This section turns to 11 crystals of two elements, whose formation energy, bulk modulus, Debye temperature and entropy at 298 K were computed with PET-OMAD-S as implemented in UPET and are listed in the table that follows.

```
crystal   structure  formation energy (eV/atom)  bulk modulus (GPa)  elastic Debye temperature (K)  entropy at 298 K (J/(K·mol of atoms))
AgAu3    Cu3Au type                      -0.043                 145                          169.0                                  46.06
InPd3        I4/mmm                      -0.465                 161                          278.6                                  38.12
WSi2         P6_222                      -0.387                 215                          514.2                                  23.14
Hf2Ge        I4/mcm                      -0.720                 122                          297.8                                  37.76
ZrC       rock salt                      -0.936                 230                          647.5                                  17.23
VPt2           Immm                      -0.569                 261                          357.2                                  33.88
CaSi2     CdI2 type                      -0.408                  57                          390.3                                  27.94
InSb       wurtzite                      -0.072                  45                          188.0                                  44.92
IrW            Pmma                      -0.307                 333                          378.1                                  35.07
ReB2       P6_3/mmc                      -0.462                 323                          704.3                                  13.24
V3Ge          Pm-3n                      -0.382                 174                          443.8                                  27.71
```

As a rough tendency, rather than a strict rule, the entropy at 298 K is lower for those crystals whose Debye temperature is higher. IrW runs against this tendency: its Debye temperature of 378.1 K is higher than that of VPt2 (357.2 K), yet its entropy at 298 K, 35.07 J/(K·mol of atoms), is higher than the 33.88 J/(K·mol of atoms) found for VPt2. Within this set, AgAu3 has the highest entropy at 298 K, at 46.06 J/(K·mol of atoms), whereas ReB2 has the lowest entropy at 298 K, at 13.24 J/(K·mol of atoms).